Collected below are the degree of spin polarisation near the Fermi level, density of states near the Fermi level and net spin moment per atom of 8 crystals that contain strontium, obtained from WC calculations carried out with SIESTA. Relaxation of the crystal structures had been carried out with PBE before the present calculations. As for the mean atomic mass, it follows from the formula alone and is not a product of the calculations.

```
crystal      structure  mean atomic mass (u)  degree of spin polarisation (%)  DOS within 0.2 eV of the Fermi level (states/eV per atom)  net moment per atom (μB)
Sr2ZrRuO6         C2/m                  46.4                            95.76                                                       0.27                     0.197
BaSrCrBiSe6      F-43m                  96.0                            41.45                                                       0.83                     0.256
SrCaCrBiSe6      F-43m                  86.2                            40.46                                                       0.78                     0.262
SrHfFe2O6          R32                  47.4                            38.78                                                       0.55                     0.675
SrCrPbBiSe6      F-43m                 103.0                            38.54                                                       0.77                     0.267
SrRu2PbO6        I-42m                  59.3                            29.41                                                       0.53                     0.339
SrCrCdBiSe6      F-43m                  93.5                            27.17                                                       0.89                     0.263
BaSrRu2O6       P4/mmm                  52.3                             3.26                                                       0.51                     0.369
```

Within this set, SrCrCdBiSe6 shows the highest density of states near the Fermi level and Sr2ZrRuO6 the lowest. The table shows a general tendency for the density of states near the Fermi level to rise with the mean atomic mass, even if individual crystals depart from it. Counter to this trend, the mean atomic mass of SrCrPbBiSe6 (103.0 u) is higher than that of SrCrCdBiSe6 (93.5 u), and yet the density of states near the Fermi level of SrCrPbBiSe6 (0.77 states/eV per atom) is lower than that of SrCrCdBiSe6 (0.89 states/eV per atom).